# Gap between filled and empty levels and maximum shift of a host atom across point defects in crystals that contain carbon

The table lists gap between filled and empty levels and maximum shift of a host atom for 12 point defects in crystals that contain carbon. We compute every value with GFN1-xTB, running tblite 0.8.0.

```
crystal  crystal structure                                                                     defect  gap between filled and empty levels (eV)  max. shift of a host atom (Å)
GeSiC2                P3m1                           C-on-Si antisite (site 2 of 2), cell of 32 atoms                                      1.83                          0.281
SiC                    R3m  C-on-Si antisite, −1% biaxial strain in the (111) plane, cell of 54 atoms                                      1.74                          0.294
GeC7                 P-43m                                  C vacancy (next to 4 C), cell of 31 atoms                                      0.52                          0.306
TiSi4C5                R3m                                           C interstitial, cell of 41 atoms                                      0.25                          0.395
GeC                  P-6m2                                         C-on-Ge antisite, cell of 36 atoms                                      0.13                          0.335
Si7SnC8                 Pm                                 Si vacancy (site 1 of 7), cell of 31 atoms                                      0.06                          0.299
Si3SnC4                 Cm                                 Si vacancy (site 3 of 3), cell of 31 atoms                                      0.02                          0.819
Si4SnC5                 Cm                                          Cu interstitial, cell of 31 atoms                                      0.00                          0.173
Si6SnC               P-42m                                                C vacancy, cell of 31 atoms                                      0.00                          0.307
TiSi5C6               P3m1                                           H interstitial, cell of 49 atoms                                      0.00                          0.095
Si5SnC6               P3m1                                  C vacancy (site 2 of 6), cell of 47 atoms                                      0.00                          0.637
C                  diamond                                           F interstitial, cell of 55 atoms                                      0.00                          0.726
```

If we scan the maximum shift of a host atom column, the Si vacancy in Si3SnC4 comes out on top and the H interstitial in TiSi5C6 ends up at the bottom. Sorting by maximum shift of a host atom doesn't sort the crystals by gap between filled and empty levels in any clear way. The maximum shift of a host atom doesn't separate the C-on-Si antisite in SiC from the Si vacancy in Si7SnC8 (0.294 Å against 0.299 Å), but the gap between filled and empty levels does: 1.74 eV against 0.06 eV.